The volume per atom, minimum optical phonon frequency, maximum zone-centre phonon frequency without LO shift and formation energy of crystals that contain chlorine

The table collects calculated volume per atom, minimum optical phonon frequency, maximum zone-centre phonon frequency without LO shift and formation energy for 11 crystals that contain chlorine. The method was SevenNet-l3i5, and the program SevenNet.

| crystal | structure | volume per atom (Å³) | min. optical phonon at Γ (cm⁻¹) | max. phonon at Γ, no LO shift (cm⁻¹) | formation energy (eV/atom) |
|---|---|---|---|---|---|
| Sr2SbCl | P4/mmm | 34.738 | 17 | 185 | -1.60 |
| K2CdPbCl6 | P4/mmm | 33.143 | -50 | 243 | -1.45 |
| Na2Ge2Br3Cl3 | P-4m2 | 30.809 | -156 | 184 | -1.02 |
| ZnBe2Cl6 | C222 | 28.744 | -68 | 522 | -1.27 |
| KNa2Cl3 | Immm | 26.302 | 63 | 190 | -1.88 |
| Zn2PCl | P-6m2 | 21.364 | -197 | 246 | -0.23 |
| Bi4PClO4 | C2/m | 19.482 | 23 | 466 | -0.93 |
| Y4AsClO4 | C2/m | 18.222 | 46 | 518 | -2.95 |
| KBe2BCl2O3 | R32 | 16.879 | 73 | 1242 | -2.38 |
| Cu2NCl | P4_2 | 16.831 | -49 | 780 | 0.31 |
| Sc2Ni2N3Cl3 | P-6m2 | 15.272 | -198 | 500 | -0.62 |

Crystals with a higher maximum zone-centre phonon frequency without LO shift mostly have a smaller volume per atom. Not every pair fits, however. For ZnBe2Cl6 and Bi4PClO4 the maximum zone-centre phonon frequency without LO shift is 522 cm⁻¹ and 466 cm⁻¹, and the volume per atom is 28.744 Å³ and 19.482 Å³, so the higher maximum zone-centre phonon frequency without LO shift here goes with the larger volume per atom.

Readers should take any negative value among these phonon frequencies to be an imaginary frequency. Its presence means that this form of the structure is not stable.